## The product of resistivity and mean free path, electron–phonon coupling constant and electron mean free path at 300 K of crystals that contain indium

The table below gives the product of resistivity and mean free path, electron–phonon coupling constant and electron mean free path at 300 K of 13 crystals that contain indium. All values come from r2SCAN calculations carried out in the unnamed plane-wave code.

\begin{tabular}{lrrr}
\hline
crystal & resistivity × mean free path (×10⁻¹⁶ Ω m²) & electron–phonon coupling λ & electron mean free path at 300 K (nm) \\
\hline
ZrInNi4 (F-43m) & 12.1 & 0.427 & 4 \\
LiInSn (half-Heusler) & 9.4 & 1.116 & 5 \\
Y3InO (Pm-3m) & 15.6 & 0.405 & 5 \\
In3Rh2 (P-3m1) & 10.1 & 0.434 & 8 \\
InAu2Pd (P4/mmm) & 9.6 & 0.489 & 8 \\
InAu3 (Pmm2) & 10.8 & 0.600 & 8 \\
In3Ni2Ag (Cmmm) & 11.7 & 0.374 & 11 \\
InCu4Ag (F-43m) & 9.2 & 0.346 & 13 \\
InNiSb (half-Heusler) & 15.0 & 0.239 & 13 \\
InCu4Sn (F-43m) & 13.3 & 0.305 & 16 \\
In4NiAu (P4/mmm) & 10.8 & 0.303 & 17 \\
In3NiAg (P3m1) & 17.2 & 0.235 & 17 \\
In3Pt2 (P-3m1) & 18.6 & 0.223 & 21 \\
\hline
\end{tabular}

For the product of resistivity and mean free path, In3Pt2 marks the upper end of the table at 18.6 ×10⁻¹⁶ Ω m², and InCu4Ag marks the lower end at 9.2 ×10⁻¹⁶ Ω m². A larger product of resistivity and mean free path tends to go with a smaller electron–phonon coupling constant in this table. One exception concerns InAu3 and InCu4Ag: InAu3 has the larger product of resistivity and mean free path, 10.8 ×10⁻¹⁶ Ω m² compared with 9.2 ×10⁻¹⁶ Ω m², but its electron–phonon coupling constant, 0.600, is larger than the 0.346 of InCu4Ag. The tendency fails again for Y3InO and In4NiAu. Y3InO has the larger product of resistivity and mean free path, 15.6 ×10⁻¹⁶ Ω m² against 10.8 ×10⁻¹⁶ Ω m², while its electron–phonon coupling constant of 0.405 remains larger than the 0.303 we find for In4NiAu. If we separate the 3 crystals that contain gold from the rest, their mean product of resistivity and mean free path is 10.4 ×10⁻¹⁶ Ω m², against 13.2 ×10⁻¹⁶ Ω m² for the remainder.